# A look at Young's modulus, elastic constant C11 and elastic constant C44 in crystals of space group I4/mmm

For 16 crystals of space group I4/mmm, the Young's modulus, elastic constant C11 and elastic constant C44 shown below come from calculations with PET-MAD-S 1.6, run in UPET. The mean atomic mass is not a result of the calculations. It follows directly from the chemical formula.

```
crystal     mean atomic mass (u)  Young's modulus (GPa)  C11 (GPa)  C44 (GPa)
K3Na2Br5                    56.3                   26.2         31          7
Na4LiBr5                    49.8                   35.2         40         12
ZnPb2TeSe2                 127.6                   43.6         74          6
K2MgF4                      25.5                   77.5        110         22
Hf2Zn                      140.8                  116.3        157         87
LiHfGe                      86.0                  145.4        157         54
HfAuGe                     149.4                  123.7        206         30
Ba2TiO4                     55.2                  157.0        211         48
Ta3NbRu4                   130.0                  138.7        261         42
TiMo2                       79.9                  191.2        296         63
Nb2W3                      147.5                  203.9        300         70
ZrHf2Ti2N5                  61.4                  340.7        409        101
ZrTi4N5                     35.3                  364.9        428        113
Ta2V3CN4                    58.3                  364.6        455        101
Ti2VC3                      30.5                  415.3        457        151
Ti3MoC4                     35.9                  404.4        558        131
```

Looking at elastic constant C11 alone, Ti3MoC4 leads with 558 GPa, and K3Na2Br5 trails with 31 GPa. By and large, the higher the Young's modulus, the higher the elastic constant C11. LiHfGe and HfAuGe go against this tendency. LiHfGe has the higher Young's modulus (145.4 GPa against 123.7 GPa), yet its elastic constant C11 is lower than that of HfAuGe: 157 GPa compared with 206 GPa. The 3 crystals that contain carbon have a mean elastic constant C11 of 490 GPa, the others one of 206 GPa. Some of these crystals exist only on paper, and calculations of this kind cannot show which of them can be made.